Shear modulus, formation energy and mean nearest-neighbour distance of crystals that contain tin, calculated values

The table below gives the shear modulus, formation energy and mean nearest-neighbour distance of 13 crystals that contain tin, as calculated with SevenNet-0 in SevenNet.

| crystal | structure | shear modulus (GPa) | formation energy (eV/atom) | mean nearest-neighbour distance (Å) |
|---|---|---|---|---|
| ZrSiGeSnO8 | Pmmm | 96 | -2.164 | 1.9225 |
| Mg2SiSnO6 | R3 | 79 | -2.383 | 1.9007 |
| Sr2ZrSnO6 | C2/m | 73 | -2.783 | 2.1795 |
| NaLaSn2O6 | P4/mmm | 67 | -2.101 | 2.1971 |
| CdSnO3 | R3c | 63 | -1.446 | 2.1144 |
| V10Si3Sn3 | P-62m | 48 | -0.171 | 2.4687 |
| Si2SnCO8 | C2 | 30 | -1.949 | 1.5633 |
| Si2Ge3Sn | I-4m2 | 19 | 0.026 | 2.4696 |
| ErAgSn | half-Heusler | 18 | -0.526 | 2.9121 |
| Zn4Sn4Sb2AsP5 | P1 | 18 | -0.159 | 2.4737 |
| SnSiO4 | P2_1 | 15 | -2.089 | 1.7431 |
| CdSnS3 | R32 | 14 | -0.385 | 2.5836 |
| CuAgHgSnSe4 | Ama2 | 6 | -0.238 | 2.5332 |

The formation energy generally decreases as the shear modulus increases. Where the shear modulus is higher, the formation energy is for the most part lower. An exception is found in V10Si3Sn3 and SnSiO4. The shear modulus of V10Si3Sn3 is higher (48 GPa against 15 GPa), but its formation energy, at -0.171 eV/atom, is higher than that of SnSiO4, at -2.089 eV/atom. The same irregularity appears in the comparison of Si2Ge3Sn with CdSnS3. Here the shear modulus of Si2Ge3Sn (19 GPa) is higher than that of CdSnS3 (14 GPa), and yet the formation energy of Si2Ge3Sn is higher, 0.026 eV/atom against -0.385 eV/atom. The highest formation energy in the table belongs to Si2Ge3Sn (0.026 eV/atom). The lowest is that of Sr2ZrSnO6 (-2.783 eV/atom). Averaged over the 7 crystals that contain oxygen, the formation energy amounts to -2.131 eV/atom. For the others, the average is -0.242 eV/atom.